For 7 point defects in crystals that contain zinc, I calculated distance to the site's neighbours and change in volume per atom with PET-OMAD-S in UPET, and the table collects them.

| crystal | crystal structure | defect | mean distance to neighbours (Å) | change in volume (%) |
|---|---|---|---|---|
| CaZn2Sb2 | P-3m1 | Bi-doped, cell of 30 atoms | 3.20 | 0.7 |
| Zn2SiGeN4 | Pc | 12.5% Al | 1.92 | −0.4 |
| MgZn4O5 | I-4m2 | 25% Al | 1.84 | 0.4 |
| LaZnAgAs2 | P3m1 | Pb-doped, cell of 30 atoms | 2.85 | 2.7 |
| ZnO | zinc blende | 6.25% H | 1.97 | −0.1 |
| Zn2TeSe | R3m | Cd-doped, cell of 28 atoms | 2.70 | 1.6 |
| MgZn2S3 | P3m1 | Ga-doped, +1% biaxial strain in the (0001) plane, cell of 24 atoms | 2.33 | 0.7 |

Mostly, the crystals with a larger change in volume per atom also show a larger distance to the site's neighbours. Cd-doped Zn2TeSe goes against this: its change in volume per atom is larger than that of Bi-doped CaZn2Sb2 (1.6 % against 0.7 %), yet its distance to the site's neighbours is smaller, 2.70 Å against 3.20 Å. Pb-doped LaZnAgAs2 has the largest change in volume per atom here (2.7 %), and Zn2SiGeN4 with 12.5% Al the smallest (−0.4 %).